This section treats 6 point defects in crystals that contain lanthanum. The table gives their gap between filled and empty levels, defect formation energy and outward shift of the neighbours, each computed with r2SCAN in VASP 6.6.1.

| crystal | crystal structure | defect | gap between filled and empty levels (eV) | defect formation energy (eV) | mean outward shift of neighbours (Å) |
|---|---|---|---|---|---|
| LaGaO3 | R-3c | La vacancy, cell of 29 atoms | 0.06 | 13.667 | 0.1 |
| LaScSi2O7 | C2 | Si vacancy, cell of 32 atoms | 1.15 | 13.202 | -0.2 |
| LaTlSe2 | R-3m | La vacancy, cell of 27 atoms | 0.00 | 8.621 | 0.3 |
| LaYO3 | P3m1 | O vacancy (12-fold site), cell of 29 atoms | 1.09 | 6.762 | 0.0 |
| La4BiSb3 | Pm-3m | La vacancy (next to 2 Bi and 4 Sb), cell of 31 atoms | 0.00 | 5.864 | 0.0 |
| LaAlSi | I4_1md | La-on-Al antisite, cell of 30 atoms | 0.00 | 2.515 | 0.2 |

Crystals with a larger gap between filled and empty levels mostly have a smaller outward shift of the neighbours. Compare the La vacancy in LaGaO3 with the La vacancy in La4BiSb3. The gap between filled and empty levels of the La vacancy in LaGaO3 is larger (0.06 eV against 0.00 eV), while its outward shift of the neighbours is larger (0.1 Å against 0.0 Å). For the 3 crystals that contain oxygen, the gap between filled and empty levels averages 0.77 eV. The remaining crystals average 0.00 eV.

Each defect is neutral, and its energy counts atoms as exchanged with the pure elements.